### Data on crystals that contain gold: maximum atomic spin moment, degree of spin polarisation near the Fermi level and density of states near the Fermi level

The following data cover 10 crystals that contain gold. Their maximum atomic spin moment, degree of spin polarisation near the Fermi level and density of states near the Fermi level were calculated with WC, using FLEUR MaX-R8.1. The geometries were taken from an earlier relaxation with PBEsol.

| crystal | structure | max. spin moment of an atom (μB) | degree of spin polarisation (%) | DOS within 0.2 eV of the Fermi level (states/eV per atom) |
|---|---|---|---|---|
| TiAu2 | I4/mmm | 0.25 | 36 | 0.59 |
| Ni2AgAu | Pmm2 | 0.38 | 61 | 1.16 |
| Co2AuSn | P4/mmm | 0.65 | 63 | 0.76 |
| Ni3Au | R-3m | 0.69 | 74 | 1.46 |
| VAu2 | Immm | 1.43 | 70 | 1.07 |
| ErAuSn | half-Heusler | 2.53 | 94 | 6.12 |
| FeAuPt2 | P4/mmm | 3.22 | 64 | 0.95 |
| NdAuPb | P6_3/mmc | 3.43 | 90 | 4.07 |
| NdAuPb | P-3m1 | 3.45 | 88 | 5.50 |
| Mn2NiAuSb2 | R3m | 3.90 | 23 | 0.29 |

On the whole, a higher density of states near the Fermi level goes with a higher degree of spin polarisation near the Fermi level. The tendency does not hold for Ni2AgAu and FeAuPt2. Here the crystal with the higher density of states near the Fermi level, Ni2AgAu (1.16 states/eV per atom against 0.95 states/eV per atom), has the lower degree of spin polarisation near the Fermi level (61 % against 64 %). The values of density of states near the Fermi level span the interval between Mn2NiAuSb2, with 0.29 states/eV per atom, and ErAuSn, with 6.12 states/eV per atom.